**Calculated mean nearest-neighbour distance, minimum optical phonon frequency and maximum zone-centre phonon frequency without LO shift for crystals of three elements**

We used VASP 6.6.1 with PBE to calculate the mean nearest-neighbour distance, minimum optical phonon frequency and maximum zone-centre phonon frequency without LO shift of 12 crystals of three elements, and the table summarizes what came out.

| crystal | mean nearest-neighbour distance (Å) | min. optical phonon at Γ (cm⁻¹) | max. phonon at Γ, no LO shift (cm⁻¹) |
|---|---|---|---|
| Mg2TiO4 (spinel) | 1.926 | 196 | 747.94 |
| Li3AgO3 (P4_2/mnm) | 1.950 | 89 | 585.66 |
| ZnBeS2 (P-4m2) | 2.194 | 146 | 549.56 |
| Al4As3P (Cm) | 2.434 | 77 | 401.58 |
| GaMoSi (P3_212) | 2.592 | 109 | 343.75 |
| NbAlFe2 (Heusler) | 2.559 | 228 | 333.15 |
| Ga2PCl (Pmn2_1) | 2.391 | -59 | 318.51 |
| TaNbSe8 (P422) | 2.601 | 88 | 251.47 |
| YGa5Co (P4/mmm) | 2.622 | 83 | 245.29 |
| YAlAu (half-Heusler) | 2.860 | 132 | 201.62 |
| NaCuSe (P4/nmm) | 2.709 | 42 | 173.15 |
| CsRbF2 (P4/mmm) | 2.972 | 49 | 160.15 |

The mean nearest-neighbour distance is largest for CsRbF2 (2.972 Å) and smallest for Mg2TiO4 (1.926 Å). There is a general tendency for the maximum zone-centre phonon frequency without LO shift to be lower where the mean nearest-neighbour distance is larger. A counterexample is GaMoSi, whose mean nearest-neighbour distance (2.592 Å) is larger than that of Ga2PCl (2.391 Å) but whose maximum zone-centre phonon frequency without LO shift (343.75 cm⁻¹) is higher than the value for Ga2PCl (318.51 cm⁻¹). For reading the phonon table, a negative frequency is the usual way of writing an imaginary one, and it tells us that the structure is not stable in the form considered here.